For 10 crystals that contain manganese, net spin moments per atom were calculated with LDA in CP2K 2026.2. The table sums up what came out. The geometries were taken as relaxed with PBEsol, a different method from the one used for these results. The mean atomic mass in the table is not a calculated result. It follows directly from the formula.

| crystal | structure | net moment per atom (μB) | mean atomic mass (u) |
|---|---|---|---|
| MnSe | rock salt | 0.00 | 67.0 |
| MnSe2 | Pa-3 | 0.35 | 71.0 |
| Ca3Mn2O7 | Cmcm | 0.50 | 28.5 |
| V2MnO6 | C2/m | 0.56 | 28.1 |
| Y2Mn2Se7 | Fd-3m | 0.57 | 76.4 |
| MnInO3 | P6_3/mmc | 0.78 | 43.6 |
| Mn2SeSO8 | Amm2 | 0.83 | 29.1 |
| K2MnS2 | Ibam | 1.00 | 39.5 |
| Mn2Cd2Te3Se | Cm | 1.25 | 99.6 |
| MgMn6InC2 | Fm-3m | 1.27 | 49.3 |

The net spin moment per atom is largest for MgMn6InC2, at 1.27 μB, and smallest for MnSe, at 0.00 μB. There is no obvious pattern connecting net spin moment per atom with mean atomic mass in the table.